## Computed density of states near the Fermi level, surface energy and mean nearest-neighbour distance across films that contain iridium

What follows is a table of density of states near the Fermi level, surface energy and mean nearest-neighbour distance for 8 films that contain iridium, computed with PBEsol in VASP.

```
crystal            crystal structure    film  DOS within 0.2 eV of the Fermi level (states/eV per atom)  surface energy (J/m²)  mean nearest-neighbour distance (Å)
NiIrSiGe(110)                   Pmm2   4.5 Å                                                       0.65                   1.26                                 2.38
PdIrGe(100)                   P4/nmm   5.8 Å                                                       0.83                   1.67                                 2.46
NiPd2IrSi2(11-20)               P3m1   4.0 Å                                                       0.74                   1.90                                 2.32
HfIr3(111)                Cu3Au type   6.8 Å                                                       1.12                   2.82                                 2.71
IrMo(001)                       Pmma   9.6 Å                                                       0.93                   2.83                                 2.67
Ni2Ir3(100)                     C2/m  11.3 Å                                                       1.46                   3.01                                 2.54
RhIr3(100)                    I4/mmm   7.6 Å                                                       1.57                   3.26                                 2.63
IrRu(11-20)                     R-3m   4.0 Å                                                       1.13                   3.28                                 2.51
```

IrRu(11-20) has the highest surface energy here (3.28 J/m²), and NiIrSiGe(110) the lowest (1.26 J/m²). There is a tendency for surface energy and density of states near the Fermi level to rise together: where the surface energy is higher, the density of states near the Fermi level is usually higher too. An exception shows up with NiPd2IrSi2(11-20), whose surface energy of 1.90 J/m² is higher than that of PdIrGe(100) (1.67 J/m²). Its density of states near the Fermi level, 0.74 states/eV per atom, is nonetheless lower than the 0.83 states/eV per atom of PdIrGe(100). Averaged over the 3 crystals that contain nickel, the surface energy is 2.06 J/m², compared with 2.77 J/m² for the rest. RhIr3(100) and IrRu(11-20) have nearly the same surface energy (3.26 J/m² and 3.28 J/m²), yet their density of states near the Fermi level differs clearly, 1.57 states/eV per atom against 1.13 states/eV per atom.